# Computed extinction coefficient at 193 nm and reflectance at 589 nm across crystals that contain mercury

Calculated with r2SCAN (shifted to the HSE06 gap) in VASP 6.6.1, the extinction coefficient at 193 nm and reflectance at 589 nm of 6 crystals that contain mercury are collected in the table below. No calculation enters the mean atomic mass, which the formula alone fixes.

| crystal | structure | extinction coefficient at 193 nm | mean atomic mass (u) | reflectance at 589 nm (%) |
|---|---|---|---|---|
| Cu2HgGeS4 | I-42m | 1.498 | 66 | 27 |
| Cu2HgGeTeS3 | Cm | 1.726 | 78 | 31 |
| Ag2HgSnSe2S2 | Amm2 | 1.386 | 95 | 27 |
| Ag2HgSnSe2S2 | Fmm2 | 1.359 | 95 | 27 |
| Ag2HgSnSe2S2 | Cm | 1.382 | 95 | 27 |
| Ag2HgSnSe2S2 | C2 | 1.401 | 95 | 27 |

As the mean atomic mass increases, the extinction coefficient at 193 nm mostly decreases. The tendency fails for Cu2HgGeTeS3 and Cu2HgGeS4. Although Cu2HgGeTeS3 has the higher mean atomic mass, 78 u against 66 u, its extinction coefficient at 193 nm of 1.726 is higher than the 1.498 of Cu2HgGeS4. The extinction coefficient at 193 nm ranges from 1.359 for Ag2HgSnSe2S2 (Fmm2) to 1.726 for Cu2HgGeTeS3.